**Point defects in crystals that contain platinum: maximum shift of a host atom, density of states near the Fermi level, defect formation energy and outward shift of the neighbours**

We calculate the maximum shift of a host atom, density of states near the Fermi level, defect formation energy and outward shift of the neighbours of 7 point defects in crystals that contain platinum with LDA, running VASP 6.6.1, and collect the results in this table.

| crystal | crystal structure | defect | max. shift of a host atom (Å) | DOS within 0.4 eV of the Fermi level (states/eV per atom) | defect formation energy (eV) | mean outward shift of neighbours (Å) |
|---|---|---|---|---|---|---|
| Pt6SiGe2 | P-62m | Ge vacancy, cell of 26 atoms | 0.53 | 0.39 | 2.609 | -0.08 |
| ZrPtSi2 | Pmma | Pt vacancy, cell of 31 atoms | 0.28 | 0.51 | 2.083 | -0.01 |
| PdPtSi2 | Pmn2_1 | Si-on-Pd antisite, cell of 32 atoms | 0.18 | 0.30 | 2.896 | 0.03 |
| PtBi | NiAs type | Pt-on-Bi antisite, cell of 32 atoms | 0.11 | 0.47 | 0.889 | -0.11 |
| LuPtBi | half-Heusler | Lu vacancy, cell of 23 atoms | 0.11 | 0.34 | 3.886 | 0.09 |
| PtIr | R-3m | Ir vacancy, cell of 31 atoms | 0.07 | 1.27 | 1.544 | -0.02 |
| YCu4Pt | F-43m | Pt vacancy, cell of 23 atoms | 0.03 | 0.47 | 2.625 | 0.02 |

At 1.27 states/eV per atom, the density of states near the Fermi level of the Ir vacancy in PtIr is the highest in the table. The Si-on-Pd antisite in PdPtSi2 sits at the other end with 0.30 states/eV per atom. Crystals with a higher density of states near the Fermi level mostly have a lower defect formation energy. Compare the Pt vacancy in ZrPtSi2 with the Pt-on-Bi antisite in PtBi: the Pt vacancy in ZrPtSi2 has a higher density of states near the Fermi level (0.51 states/eV per atom against 0.47 states/eV per atom), and still its defect formation energy is higher (2.083 eV against 0.889 eV). All defects are neutral. Their energies assume that atoms are exchanged with the pure elements.